We look at 11 crystals that contain indium. Their band gap, mean nearest-neighbour distance and density of states near the Fermi level were calculated with PBE+D3. The code was VASP.

| crystal | structure | band gap (eV) | mean nearest-neighbour distance (Å) | DOS within 0.2 eV of the Fermi level (states/eV per atom) |
|---|---|---|---|---|
| Sr3In | Fm-3m | 0.00 | 3.720 | 0.777 |
| InTe | rock salt | 0.00 | 3.117 | 0.487 |
| InAu | P4/mmm | 0.00 | 3.000 | 0.423 |
| InAu | CsCl type | 0.00 | 2.997 | 0.436 |
| In2Au | antifluorite | 0.00 | 2.856 | 0.347 |
| InAu | Cmmm | 0.00 | 2.840 | 0.352 |
| InAu | rock salt | 0.00 | 2.825 | 0.354 |
| AgInTe2 | R3m | 0.00 | 2.763 | 0.178 |
| AlIn2SbN2 | Imm2 | 0.00 | 2.172 | 0.241 |
| InBP2 | P3m1 | 0.00 | 2.131 | 0.118 |
| InBP2 | R3m | 0.00 | 2.125 | 0.066 |

Sort the crystals by mean nearest-neighbour distance. The density of states near the Fermi level then mostly rises along the list. So a larger mean nearest-neighbour distance tends to go with a higher density of states near the Fermi level. The tendency does not hold for In2Au and InAu (rock salt). The mean nearest-neighbour distance is 2.856 Å for In2Au and 2.825 Å for InAu (rock salt). The density of states near the Fermi level is 0.347 states/eV per atom for In2Au and 0.354 states/eV per atom for InAu (rock salt), so lower for In2Au. The largest mean nearest-neighbour distance in the table belongs to Sr3In. The smallest belongs to InBP2 (R3m).

The band gaps here come from PBE+D3. Such gaps are usually smaller than measured ones.